## Formation energy, minimum optical phonon frequency and volume per atom of crystals of four elements: Calculated Values

Calculated with MACE-MPA-0 in MACE, the formation energy, minimum optical phonon frequency and volume per atom of 14 crystals of four elements are collected in the table below.

| crystal | formation energy (eV/atom) | min. optical phonon at Γ (cm⁻¹) | volume per atom (Å³) |
|---|---|---|---|
| ZnAlNO (Pca2_1) | -1.56 | 118 | 11.358 |
| Fe2CoNi8Pd (P4/mmm) | -0.03 | 103 | 11.528 |
| HfTaAl4C5 (R3m) | -0.37 | 88 | 11.636 |
| ZrHf4C4N (R3m) | -1.19 | 78 | 12.476 |
| Y3Sc2AlN6 (Cm) | -1.60 | 59 | 12.850 |
| ZrRuSi2Ge2 (C2) | -0.26 | -25 | 15.657 |
| Zn4CdAu2Ir (R-3m) | -0.12 | 32 | 15.969 |
| ZrTiSi2Ge2 (C2) | -0.46 | 111 | 16.133 |
| NdNiAuSi3 (P-6m2) | -0.40 | -70 | 17.100 |
| AlGa4BP6 (Cm) | -0.32 | 78 | 19.309 |
| KNa2AuO2 (Imm2) | -0.89 | -46 | 21.276 |
| Sr2Hf2SiCl5 (Immm) | -1.59 | -41 | 24.449 |
| MgHgPb2As4 (I-4) | 0.03 | 24 | 30.441 |
| Ba3ZnP2O (P4/mmm) | -1.28 | -128 | 31.125 |

Of all entries, ZnAlNO reaches the highest minimum optical phonon frequency (118 cm⁻¹) and Ba3ZnP2O the lowest (-128 cm⁻¹). Crystals with a higher minimum optical phonon frequency mostly have a smaller volume per atom.

The tendency fails for AlGa4BP6 and ZrRuSi2Ge2. Although AlGa4BP6 has the higher minimum optical phonon frequency, 78 cm⁻¹ against -25 cm⁻¹, its volume per atom of 19.309 Å³ is larger than the 15.657 Å³ of ZrRuSi2Ge2. MgHgPb2As4 is a further exception. Its minimum optical phonon frequency is higher than that of NdNiAuSi3 (24 cm⁻¹ against -70 cm⁻¹), yet its volume per atom is larger than that of NdNiAuSi3 (30.441 Å³ against 17.100 Å³). Averaged over the 4 crystals that contain aluminium, the minimum optical phonon frequency is 86 cm⁻¹, against 4 cm⁻¹ for the rest. Negative entries among the phonon frequencies correspond to imaginary modes. A structure with an imaginary frequency is not stable in its present form.